Volume per atom, shear modulus and density of crystals that contain niobium

Using PET-OMAD-S in UPET 0.3.1, we calculated the volume per atom, shear modulus and density of 14 crystals that contain niobium, and the results are listed below. Unlike the other columns, the mean atomic mass comes straight from the formula rather than from the calculations.

```
crystal            volume per atom (Å³)  mean atomic mass (u)  shear modulus (GPa)  density (g/cm³)
Ta5NbN6 (Pmm2)                    10.64                    90                  199            14.07
TaNb3Bi4 (Pmm2)                   22.43                   162                   42            11.99
Hf3NbC4 (Pm-3m)                   11.88                    85                  165            11.81
HfNb2C3 (C2/m)                    11.38                    67                  154             9.74
Nb6GaSb (P-4m2)                   17.43                    94                   65             8.92
TaNbRe2Si8 (P-1)                  13.55                    73                  143             8.89
TaNb2B6 (R-3m)                     9.08                    48                  186             8.77
TiNbMo2 (F-43m)                   15.77                    83                   45             8.76
NbIn3N4 (Pm-3m)                   12.20                    62                   79             8.40
Nb4AsP3 (Fdd2)                    15.98                    67                   89             7.01
NbWO5 (Amm2)                      13.48                    51                   69             6.28
TiNb2B6 (R-3m)                     8.86                    33                  207             6.21
Nb2SbPS2 (Cm)                     18.64                    67                   48             5.98
YNbBe2SiGe (P3m1)                 14.89                    50                  111             5.58
```

The highest shear modulus in the table belongs to TiNb2B6 (207 GPa). The lowest shear modulus belongs to TaNb3Bi4 (42 GPa). In most cases, the crystals with a higher shear modulus show a smaller volume per atom. Exceptions exist. For Nb6GaSb, the shear modulus is 65 GPa and the volume per atom 17.43 Å³, for TiNbMo2 they are 45 GPa and 15.77 Å³, so the shear modulus of Nb6GaSb is higher while its volume per atom is larger.